**Band gaps of crystals of space group P6_222: calculated values**

I ran PBEsol calculations in GPAW 26.7.0 for 7 crystals of space group P6_222, and the table gives their band gaps. The mean atomic mass is fixed by the formula of each crystal, so it is not an output of the calculations.

```
crystal,mean atomic mass (u),band gap (eV)
MoSn2,111.1,0.19
TiO2,26.6,3.41
MoPb2,170.1,0.00
MoGe2,80.4,0.00
TaGe2,108.7,0.00
ZnSe,72.2,0.65
SiSe2,62.0,0.90
```

Along MoGe2 0.00 eV, MoSn2 0.19 eV, MoPb2 0.00 eV, where one element moves down its group, the band gap follows no steady trend. The mean atomic mass and the band gap tend to move in opposite directions in this set.

Against this trend, MoSn2 has a band gap of 0.19 eV, which is larger than the 0.00 eV of MoGe2, although its mean atomic mass of 111.1 u is higher than the 80.4 u of MoGe2. The mean band gap is 0.06 eV for the 3 crystals that contain molybdenum and 1.24 eV for all other crystals in the table.